# Minimum direct gap and ionisation energy of films with (010) faces

Below are the minimum direct gap and ionisation energy of 12 films with (010) faces. All values were calculated with HSE06, using VASP. Before these calculations, the structures were relaxed with PBEsol.

| crystal | crystal structure | film | minimum direct gap (eV) | ionisation energy (eV) |
|---|---|---|---|---|
| Ge3TeSeS(010) | Cm | 7.9 Å | 1.31 | 5.09 |
| Ga2InSb2P(010) | Imm2 | 8.6 Å | 0.80 | 4.79 |
| Al6As5P(010) | Cm | 18.0 Å | 2.17 | 5.85 |
| Al5InP6(010) | Cm | 17.6 Å | 2.29 | 6.11 |
| CdPdO3(010) | Cc | 21.3 Å | 0.28 | 7.03 |
| TiO2(010) | Pnma | 7.5 Å | 4.91 | 8.79 |
| SnSiO4(010) | P2_1/c | 4.6 Å | 3.74 | 9.17 |
| CsPbI3(010) | Pnma | 9.5 Å | 3.50 | 6.20 |
| Ge2BiSbTe5(010) | Cm | 6.1 Å | 0.89 | 4.63 |
| Ge2TeS(010) | Cm | 8.0 Å | 1.30 | 5.10 |
| Cu2SnS3(010) | Cc | 5.7 Å | 1.29 | 5.58 |
| V2O5(010) | Pmmn | 17.3 Å | 2.90 | 7.64 |

Crystals with a larger minimum direct gap mostly have a higher ionisation energy as well. An exception: Ge3TeSeS(010), with a larger minimum direct gap than CdPdO3(010) (1.31 eV against 0.28 eV), has an ionisation energy of 5.09 eV, which is lower than the 7.03 eV of CdPdO3(010). The 3 crystals that contain germanium have a mean minimum direct gap of 1.17 eV. The others have a mean of 2.43 eV.